Listed below are the volume per atom, density, Fermi velocity and density of states near the Fermi level of 8 crystals with the bcc structure. All values were calculated with PBE+rVV10L using VASP.

| crystal | volume per atom (Å³) | density (g/cm³) | mean Fermi velocity (×10⁵ m/s) | DOS within 0.2 eV of the Fermi level (states/eV per atom) |
|---|---|---|---|---|
| Ti | 17.0 | 4.67 | 3.00 | 2.27 |
| Nb | 18.2 | 8.48 | 5.49 | 1.55 |
| Mo | 15.7 | 10.17 | 7.88 | 0.63 |
| Ag | 17.6 | 10.20 | 13.64 | 0.29 |
| Pd | 15.2 | 11.64 | 4.66 | 1.31 |
| Ta | 18.1 | 16.56 | 5.94 | 1.34 |
| Au | 17.7 | 18.53 | 13.84 | 0.29 |
| W | 16.1 | 19.02 | 7.98 | 0.45 |

A volume per atom of 18.2 Å³ is calculated for Nb, the largest value in the table. The smallest, 15.2 Å³, belongs to Pd. No clear relation between the Fermi velocity and the volume per atom is seen in this table.